## Computed Drude plasma energy, mean nearest-neighbour distance, maximum zone-centre phonon frequency without LO shift and density of states near the Fermi level of crystals of two elements

The table lists the Drude plasma energy, mean nearest-neighbour distance, maximum zone-centre phonon frequency without LO shift and density of states near the Fermi level of 10 crystals of two elements, calculated with r2SCAN in the unnamed plane-wave code.

```
crystal              Drude plasma energy (eV)  mean nearest-neighbour distance (Å)  max. phonon at Γ, no LO shift (cm⁻¹)  DOS within 0.2 eV of the Fermi level (states/eV per atom)
InRh (CsCl type)                         5.06                               2.7749                                174.97                                                        0.5
MoSb (WC type)                           4.33                               2.7282                                248.69                                                        0.4
Cu2Mo (P6/mmm)                           5.50                               2.4521                                253.56                                                        0.9
NbMo3 (P4/mmm)                           7.64                               2.7575                                270.34                                                        0.5
AlNi (CsCl type)                         7.30                               2.4798                                309.10                                                        0.4
TaNb2 (cubic Laves)                      4.29                               2.8524                                351.93                                                        0.7
Sr2N (R-3m)                              2.61                               2.5999                                368.56                                                        0.3
TiC (rock salt)                          3.83                               2.1638                                510.52                                                        0.1
NiH (rock salt)                          5.84                               1.8400                                542.73                                                        0.4
TaB2 (P6/mmm)                            9.35                               1.9999                                805.18                                                        0.3
```

Where the maximum zone-centre phonon frequency without LO shift is higher, the mean nearest-neighbour distance is usually smaller. Take TaNb2 and MoSb. The maximum zone-centre phonon frequency without LO shift of TaNb2 is higher, 351.93 cm⁻¹ against 248.69 cm⁻¹, but its mean nearest-neighbour distance, 2.8524 Å, is larger than that of MoSb, 2.7282 Å. TaB2 shows the highest maximum zone-centre phonon frequency without LO shift in the table (805.18 cm⁻¹), while InRh shows the lowest maximum zone-centre phonon frequency without LO shift (174.97 cm⁻¹).